# Band gap and surface energy across a set of films that contain lead

Here we collect 12 films that contain lead and list their band gap and surface energy. All values were calculated with PBE, using VASP 6.6.1.

```
crystal	crystal structure	film	band gap (eV)	surface energy (J/m²)
PbSe(110)	rock salt	6.5 Å	0.000	0.506
PtRhPb4(110)	Cmme	5.1 Å	0.000	0.496
Sr2Pb3(100)	P4/mbm	12.6 Å	0.000	0.464
GePb2C(11-20)	R3m	4.1 Å	0.469	0.360
Pb3Te2S(10-10)	P-3m1	11.7 Å	0.422	0.321
BaAu2PbO4(010)	C2/m	9.5 Å	0.000	0.287
SnPbBi2(11-20)	P3m1	7.6 Å	0.000	0.275
WPbO4(001)	I4_1/a	9.2 Å	3.252	0.256
Pb3SeS2(100)	Imm2	8.6 Å	1.208	0.209
SnPb4Te4Se(100)	Imm2	9.1 Å	0.674	0.180
LiPbIO(010)	C2/m	10.1 Å	2.646	0.164
PbSeO3(001)	P2_1/m	6.4 Å	3.720	0.081
```

If we sort the table by surface energy, PbSe(110) comes out on top with 0.506 J/m² and PbSeO3(001) at the bottom with 0.081 J/m². Compare surface energy and band gap and you find that the higher the surface energy, the smaller the band gap, in most but not all cases. A counterexample is GePb2C(11-20), which has a higher surface energy than SnPbBi2(11-20) (0.360 J/m² against 0.275 J/m²) and still a band gap that is larger (0.469 eV against 0.000 eV). It helps to group the crystals. Those that contain oxygen, 4 in all, have a mean surface energy of 0.197 J/m², while the others come to 0.351 J/m².